### Density, formation energy, volume per atom and maximum zone-centre phonon frequency without LO shift across crystals of three elements

The table lists the density, formation energy, volume per atom and maximum zone-centre phonon frequency without LO shift of 8 crystals of three elements, calculated with SevenNet-l3i5 in SevenNet 0.13.0.

| crystal | density (g/cm³) | formation energy (eV/atom) | volume per atom (Å³) | max. phonon at Γ, no LO shift (cm⁻¹) |
|---|---|---|---|---|
| CsBiF4 (R-3m) | 5.68 | −2.6137 | 20.36 | 421.6 |
| ScAuO3 (C2/c) | 7.18 | −1.7135 | 13.41 | 589.8 |
| TiNbN2 (P-6m2) | 6.73 | −1.3579 | 10.41 | 603.1 |
| Mg3ZnSe4 (Cm) | 3.59 | −1.1052 | 26.24 | 299.4 |
| Zn3CdSe4 (Amm2) | 4.90 | −0.6303 | 26.46 | 201.5 |
| ZrSiSe4 (Cmmm) | 4.97 | −0.6273 | 24.22 | 347.1 |
| V6AlAs (Pm-3) | 6.18 | −0.2998 | 13.69 | 342.5 |
| LiTlIr2 (P6_3/mmc) | 14.50 | 0.1896 | 17.05 | 408.4 |

The highest maximum zone-centre phonon frequency without LO shift belongs to TiNbN2, the lowest to Zn3CdSe4. Where the maximum zone-centre phonon frequency without LO shift is higher, the volume per atom is mostly smaller. Compare CsBiF4 and V6AlAs: the maximum zone-centre phonon frequency without LO shift is 421.6 cm⁻¹ against 342.5 cm⁻¹, the volume per atom 20.36 Å³ against 13.69 Å³, so CsBiF4 combines a higher maximum zone-centre phonon frequency without LO shift with a volume per atom that is larger. Mean maximum zone-centre phonon frequency without LO shift: 282.7 cm⁻¹ for the 3 crystals that contain selenium, 473.1 cm⁻¹ for the rest.